### Calculated longitudinal speed of sound, elastic constant C11, Young's modulus and formation energy of crystals of space group P3m1

We calculated the longitudinal speed of sound, elastic constant C11, Young's modulus and formation energy of 10 crystals of space group P3m1 with SevenNet-0, using SevenNet, and collected the results in the table.

```
crystal   longitudinal speed of sound (km/s)  C11 (GPa)  Young's modulus (GPa)  formation energy (eV/atom)
MnFe2Co                                  5.7      284.9                  220.5                       -0.05
NbSi7C8                                  9.7      360.7                  270.8                       -0.23
NiCuRu                                   4.8      239.3                  131.1                        0.15
Al2AsP                                   6.5      132.9                   93.2                       -0.57
ScAlInN3                                 6.9      280.1                  185.1                       -0.86
AlCoAu                                   4.5      230.3                  114.5                       -0.09
Li3LaBiP                                 3.8       84.3                   55.5                       -0.85
AlBPN                                    7.8      184.9                  112.7                       -0.68
TiNbCrN3                                 5.9      285.4                  136.1                       -1.01
Hg3TeS2                                  2.7       52.1                   24.7                       -0.13
```

Among these crystals, Hg3TeS2 has the lowest elastic constant C11 (52.1 GPa) and NbSi7C8 the highest (360.7 GPa). Where the elastic constant C11 is higher, the Young's modulus is usually higher too. Not every pair follows this. For TiNbCrN3 and MnFe2Co the elastic constant C11 is 285.4 GPa and 284.9 GPa, and the Young's modulus is 136.1 GPa and 220.5 GPa, so TiNbCrN3 has the higher elastic constant C11 but the lower Young's modulus. Averaged over the 3 crystals that contain phosphorus, the elastic constant C11 is 134.0 GPa. The remaining crystals average 247.5 GPa.